# Computed density and formation energy, crystals of 5 elements

The table below gives calculated density and formation energy for 9 crystals of 5 elements, obtained with LDA as implemented in CP2K.

| crystal | structure | density (g/cm³) | formation energy (eV/atom) |
|---|---|---|---|
| AlGa2In2AsP4 | Cm | 4.46 | -0.35 |
| ScInSiGeO7 | P1 | 4.74 | -2.69 |
| CsRbAgBiBr6 | P4mm | 4.89 | -1.33 |
| ZnCuAgSnS4 | I-4 | 4.97 | -0.52 |
| YAl2Ga2InSb6 | Cm | 5.09 | -0.17 |
| AlGa2InSb3As | Cm | 5.38 | -0.17 |
| Y4Mg2Ni2CuAg | Amm2 | 5.74 | -0.35 |
| BiSbAsPO8 | Pm | 5.76 | -1.69 |
| Zn2CdHgSe2S2 | P3m1 | 5.98 | -0.59 |

Zn2CdHgSe2S2 has the highest density of all entries, at 5.98 g/cm³. At the other end is AlGa2In2AsP4, with 4.46 g/cm³. Sorting by formation energy does not bring the values of density into any recognisable order.

With LDA, volumes generally come out slightly below measured values, and densities slightly above.